The mean nearest-neighbour distance and surface energy of 7 films with (10-10) faces are shown below. They were computed with UPET 0.3.1 at the PET-OMat-S level.

```
crystal         crystal structure    film  mean nearest-neighbour distance (Å)  surface energy (J/m²)
ThInNi(10-10)               P-62m  18.8 Å                                2.821                    1.2
KBiS2(10-10)                 R-3m   7.2 Å                                2.707                    0.4
TiAl(10-10)                 P-3m1   5.1 Å                                2.695                    1.3
Mg2PtSi(10-10)           P6_3/mmc  11.0 Å                                2.584                    1.3
MoN(10-10)               P6_3/mmc   7.4 Å                                2.122                    1.7
Ta2NbC3(10-10)              P-3m1   5.5 Å                                2.058                    3.1
AlN(10-10)               wurtzite  10.7 Å                                1.849                    2.2
```

The surface energy and the mean nearest-neighbour distance tend to move in opposite directions. A higher surface energy usually goes with a smaller mean nearest-neighbour distance. The tendency does not hold for ThInNi(10-10) and KBiS2(10-10). The surface energy of ThInNi(10-10) is higher: 1.2 J/m² against 0.4 J/m². But its mean nearest-neighbour distance is larger: 2.821 Å against 2.707 Å. Of the crystals in the table, ThInNi(10-10) has the largest mean nearest-neighbour distance, at 2.821 Å. AlN(10-10) has the smallest, at 1.849 Å.